Sheets that contain tin, calculated ionisation energy and band gap

Below are ionisation energy and band gap of 6 sheets that contain tin, all computed with PBE+D3 in GPAW 26.7.0. Before these calculations, each structure was relaxed with PBE+D3(BJ).

| crystal | form | ionisation energy (eV) | band gap (eV) |
|---|---|---|---|
| SnO | 4 layers | 4.2 | 0.27 |
| SnPbO2 | 4 layers | 3.4 | 0.77 |
| SnS2 | 2 layers | 6.7 | 1.46 |
| SnSe2 | 3 layers | 5.9 | 0.66 |
| Mg2SnBr6 | 2 layers | 6.3 | 2.83 |
| GeSnS4 | 3 layers | 6.4 | 0.85 |

The largest band gap belongs to Mg2SnBr6 (2.83 eV), the smallest to SnO (0.27 eV). A larger band gap tends to go with a higher ionisation energy. SnPbO2 and SnO break the pattern. The band gap of SnPbO2 is larger (0.77 eV against 0.27 eV), but its ionisation energy is lower (3.4 eV against 4.2 eV).